For 6 crystals of two elements, the maximum zone-centre phonon frequency without LO shift, longitudinal speed of sound, mean nearest-neighbour distance and elastic constant C11 were calculated with PBEsol, using VASP, and the results are collected in the following table.

| crystal | max. phonon at Γ, no LO shift (cm⁻¹) | longitudinal speed of sound (km/s) | mean nearest-neighbour distance (Å) | C11 (GPa) |
|---|---|---|---|---|
| CoN (zinc blende) | 643.51 | 7.33 | 1.818 | 331 |
| BSb (zinc blende) | 598.81 | 5.99 | 2.266 | 193 |
| BeSe (zinc blende) | 508.72 | 5.91 | 2.223 | 131 |
| SrSi2 (P4_332) | 419.58 | 5.50 | 2.662 | 86 |
| SiGe5 (I-4m2) | 389.91 | 5.39 | 2.429 | 150 |
| SrMg2 (P6_3/mmc) | 243.57 | 4.52 | 3.321 | 50 |

The maximum zone-centre phonon frequency without LO shift is highest for CoN, at 643.51 cm⁻¹, and lowest for SrMg2, at 243.57 cm⁻¹. Sorting the crystals by longitudinal speed of sound gives exactly the same order as sorting them by maximum zone-centre phonon frequency without LO shift, without exception.